Calculated change in volume per atom and distance to the site's neighbours of point defects in crystals that contain gallium

Listed below are 14 point defects in crystals that contain gallium with their change in volume per atom and distance to the site's neighbours, as obtained from PET-OMAD-S calculations in UPET.

| crystal | crystal structure | defect | change in volume (%) | mean distance to neighbours (Å) |
|---|---|---|---|---|
| AlGa3As2N2 | P3m1 | 12.5% Te | 2.492 | 2.56 |
| AlGa4As4P | R3m | S-doped, cell of 30 atoms | -0.475 | 2.46 |
| Ga5SbAs4 | R3m | Zn-doped, cell of 30 atoms | -0.273 | 2.45 |
| AlGaAsN | Pmm2 | 12.5% C | 0.334 | 2.00 |
| Ga2InP3 | Cm | Ge-doped, −3.6% biaxial strain in the (11-20) plane, cell of 24 atoms | 0.611 | 2.43 |
| LuGa3 | Cu3Au type | 12.5% Ta | -1.993 | 2.86 |
| Ga2O3 | R-3c | Al-doped, cell of 40 atoms | -0.750 | 1.94 |
| GaAlAs2 | Cm | Bi-doped, −0.8% biaxial strain in the (100) plane, cell of 32 atoms | 1.016 | 2.62 |
| GaIn2Sb3 | P3m1 | 25% Si | -3.211 | 2.64 |
| Zn3Ga2Se6 | R3 | Li-doped, cell of 33 atoms | 0.153 | 2.47 |
| Nb2GaC | P6_3/mmc | 12.5% Al | 0.148 | 2.97 |
| GaInSbAs | R3m | Ge-doped, cell of 28 atoms | -0.567 | 2.53 |
| Li2AlGa2Ge | Cm | Zn-doped, cell of 24 atoms | -0.752 | 2.62 |
| Al4GaAs5 | Cm | 8.33% Cd | 1.404 | 2.59 |

The data give no consistent trend of distance to the site's neighbours with change in volume per atom. The largest distance to the site's neighbours in the table belongs to Nb2GaC with 12.5% Al (2.97 Å), the smallest distance to the site's neighbours to Al-doped Ga2O3 (1.94 Å).